Computed values of density, mean nearest-neighbour distance and band gap for crystals of 5 elements

In the following table I have gathered the density, mean nearest-neighbour distance and band gap of 18 crystals of 5 elements, which were obtained from PBEsol calculations carried out in VASP. It should be said that the mean atomic mass does not come from the calculations but simply from the formula of each crystal.

| crystal | structure | density (g/cm³) | mean nearest-neighbour distance (Å) | band gap (eV) | mean atomic mass (u) |
|---|---|---|---|---|---|
| Sn2Pb4TeSe2S3 | Cm | 7.335 | 2.87 | 0.3 | 120.7 |
| Mg2Pb4TeSe4S | Amm2 | 7.012 | 2.77 | 0.5 | 112.7 |
| Cs2K3AgTeO2 | P-4m2 | 3.612 | 2.63 | 1.2 | 72.3 |
| Al3Ga2In3As6P2 | Pm | 4.649 | 2.45 | 0.7 | 67.3 |
| NiPdIr2Si3Ge | Pm | 10.432 | 2.39 | 0.0 | 88.3 |
| Mg3Zn2BeCd2S8 | Cmm2 | 3.436 | 2.33 | 2.3 | 43.4 |
| MgCu2SiSe2S2 | Fmm2 | 4.200 | 2.26 | 1.2 | 50.2 |
| BaSrZrPbO6 | Pmmm | 6.918 | 2.25 | 1.6 | 61.9 |
| BaNaZrBiO6 | F-43m | 6.439 | 2.24 | 1.4 | 55.7 |
| ZrTi2Ta2VC6 | P3m1 | 8.821 | 2.17 | 0.0 | 56.0 |
| NaLiLa2Hf4O12 | P1 | 7.828 | 2.11 | 3.8 | 60.7 |
| ZrHfSnPb3O9 | Pm | 9.050 | 2.10 | 2.7 | 76.9 |
| KLaHfTiO6 | Pmm2 | 6.486 | 2.10 | 2.2 | 50.0 |
| MgSc3ZnAlO8 | R3m | 3.997 | 1.99 | 3.8 | 27.1 |
| Na4SrCaV8O24 | P422 | 3.090 | 1.80 | 2.9 | 26.6 |
| ZrSiGeSnO8 | P1 | 2.987 | 1.73 | 3.2 | 36.6 |
| HfWSi4Sn2O16 | P-4m2 | 6.228 | 1.72 | 0.0 | 40.3 |
| Na2SnPCO7 | P2_1/m | 3.208 | 1.64 | 0.0 | 26.6 |

The mean atomic mass and the mean nearest-neighbour distance appear to be linked, since a higher mean atomic mass generally comes with a larger mean nearest-neighbour distance in this set. One exception can be seen when comparing ZrHfSnPb3O9 with Mg3Zn2BeCd2S8. Although ZrHfSnPb3O9 has the higher mean atomic mass (76.9 u against 43.4 u), its mean nearest-neighbour distance of 2.10 Å is smaller than that of Mg3Zn2BeCd2S8, which is 2.33 Å. The two ends of the range of mean nearest-neighbour distance are Sn2Pb4TeSe2S3, with the largest mean nearest-neighbour distance of 2.87 Å, and Na2SnPCO7, with the smallest mean nearest-neighbour distance of 1.64 Å.

The band gaps from PBEsol are usually smaller than the measured band gaps.